For each of 7 crystals with the rock-salt structure, the table gives the Debye temperature and elastic constant C11, computed with TPSS using the VASP code.

| crystal | elastic Debye temperature (K) | C11 (GPa) |
|---|---|---|
| HfN | 502 | 625.2 |
| ZrN | 666 | 563.2 |
| SnSe | 241 | 134.4 |
| SnTe | 217 | 122.9 |
| NaCl | 296 | 44.3 |
| NaBr | 208 | 37.7 |
| KI | 123 | 21.3 |

- ZrN has the highest Debye temperature in the table, 666 K, and KI the lowest Debye temperature, 123 K.
- A higher Debye temperature tends to go with a higher elastic constant C11 in this table.
- The trend is not without exceptions. The Debye temperature of ZrN is higher than that of HfN, 666 K compared with 502 K, but the elastic constant C11 of ZrN is lower: 563.2 GPa against 625.2 GPa.